## Calculated density and lattice parameter a for crystals with the rock-salt structure

The table below lists the density and lattice parameter a of 7 crystals with the rock-salt structure, calculated with AFQMC in the unnamed code. The mean atomic mass needs no calculation, since it follows from the formula alone.

```
crystal  density (g/cm³)  a (Å)  mean atomic mass (u)
BaO                 6.00  5.535                 76.66
MgS                 2.68  5.187                 28.18
BeO                 3.49  3.625                 12.51
MgO                 3.59  4.209                 20.15
SrO                 5.03  5.152                 51.81
CaO                 3.36  4.807                 28.04
PbTe                8.26  6.458                167.40
```

PbTe has the highest density in the table, at 8.26 g/cm³, whereas the lowest density belongs to MgS, at 2.68 g/cm³. As the density becomes higher, the mean atomic mass mostly becomes higher too, with some exceptions. The trend does not hold everywhere. Compare BeO and MgS, with a density of 3.49 g/cm³ and 2.68 g/cm³ respectively. Although BeO has the higher density, its mean atomic mass of 12.51 u is lower than the 28.18 u found for MgS. Density is the mean atomic mass divided by the volume per atom. For MgS the mean atomic mass is higher than for BeO, but the volume per atom is larger as well (17.44 Å³ against 5.95 Å³), and this is enough to make MgS the less dense of the two. The density does not change in one direction along the series BeO 3.49 g/cm³, MgO 3.59 g/cm³, CaO 3.36 g/cm³, SrO 5.03 g/cm³, BaO 6.00 g/cm³, even though only one element is replaced down its group.